Band gaps of crystals with the spinel structure

Below you find the band gaps of 6 crystals with the spinel structure. None of these values were measured. They were calculated with PW91 in VASP 6.6.1. The crystal structures were relaxed before these calculations. This was done with another method, PBEsol. The mean atomic mass is not a calculated result. It follows directly from the chemical formula.

<table>
<tr><th>crystal</th><th>band gap (eV)</th><th>mean atomic mass (u)</th></tr>
<tr><td>FeRh2O4</td><td>0.00</td><td>46.5</td></tr>
<tr><td>Ni2CuO4</td><td>0.00</td><td>35.0</td></tr>
<tr><td>CrRh2O4</td><td>0.00</td><td>46.0</td></tr>
<tr><td>CoRh2O4</td><td>0.37</td><td>47.0</td></tr>
<tr><td>MnRh2O4</td><td>0.66</td><td>46.4</td></tr>
<tr><td>ZnRh2O4</td><td>0.93</td><td>47.9</td></tr>
</table>

The band gap and the mean atomic mass tend to move together. Where the band gap is larger, the mean atomic mass is usually higher too. A few crystals may not follow this. Not every crystal follows this trend. Compare MnRh2O4 with FeRh2O4. MnRh2O4 has the larger band gap of the two, 0.66 eV against 0.00 eV. Yet its mean atomic mass is lower, 46.4 u against 46.5 u.

The method PW91 usually underestimates band gaps. That is, its band gaps are usually smaller than measured ones.